Values of Fermi velocities for a set of crystals that contain tantalum

For 7 crystals that contain tantalum, I calculated the Fermi velocities with PBE+SOC in GPAW, and the results are in the table below. All structures had been relaxed beforehand with PBEsol. As for the mean atomic mass, that is taken from the formula rather than calculated.

```
crystal  structure  mean Fermi velocity (×10⁵ m/s)  mean atomic mass (u)
TaNbC2      P4/mmm                             8.5                    74
TaNbMo2    Heusler                             7.9                   116
TiTaMo2    Heusler                             4.9                   105
TaSnC2       P-4m2                             4.7                    81
TaN      NiAs type                             4.7                    97
TaC        WC type                             3.8                    96
TiTa     CsCl type                             3.7                   114
```

For these crystals, the Fermi velocity does not follow the mean atomic mass in any obvious way. The highest Fermi velocity belongs to TaNbC2 (8.5 ×10⁵ m/s), while TiTa has the lowest (3.7 ×10⁵ m/s).